Computed values of gap between filled and empty levels and maximum atomic spin moment for point defects in crystals that contain oxygen

The following table holds calculated gap between filled and empty levels and maximum atomic spin moment for 13 point defects in crystals that contain oxygen. The calculations used HSE06 and were run in VASP 6.6.1. The structures entering these calculations are those obtained earlier by relaxation with PBE.

| crystal | crystal structure | defect | gap between filled and empty levels (eV) | max. spin moment of an atom (μB) |
|---|---|---|---|---|
| Ta3VO10 | Pm | 5% Cl | 2.3 | 0.99 |
| Zr2SiGeO8 | I-4 | Ta-doped, cell of 24 atoms | 1.9 | 0.77 |
| BaBe3O4 | P-62c | Cl-doped, cell of 64 atoms | 1.4 | 0.07 |
| PbTiO3 | P4mm | 25% In | 1.1 | 0.46 |
| La2O3 | P-3m1 | Cu interstitial, +2% biaxial strain in the (0001) plane, cell of 31 atoms | 0.9 | 0.19 |
| Si2GeSnO8 | Cmmm | Si vacancy, cell of 23 atoms | 0.5 | 0.70 |
| GeSn3O8 | Immm | far pair of P dopants, cell of 24 atoms | 0.4 | 0.41 |
| MgZn3O4 | P3m1 | Mg vacancy, cell of 31 atoms | 0.4 | 0.47 |
| LiCuO | C2/m | Cu vacancy (5-fold site), cell of 23 atoms | 0.0 | 0.24 |
| MgNiO2 | R-3m | Ni vacancy, cell of 27 atoms | 0.0 | 1.59 |
| BaZrO3 | P4/mmm | Ba vacancy, +1.5% biaxial strain in the (001) plane, cell of 29 atoms | 0.0 | 0.27 |
| MgO | R-3m | Mg vacancy, −2.4% biaxial strain in the (111) plane, cell of 31 atoms | 0.0 | 0.20 |
| Mg4GeSnO8 | P3m1 | Li-doped, cell of 28 atoms | 0.0 | 0.25 |

The 4 crystals that contain magnesium have a mean gap between filled and empty levels of 0.1 eV, the others one of 0.9 eV. Knowing the gap between filled and empty levels of a crystal here says little about its maximum atomic spin moment.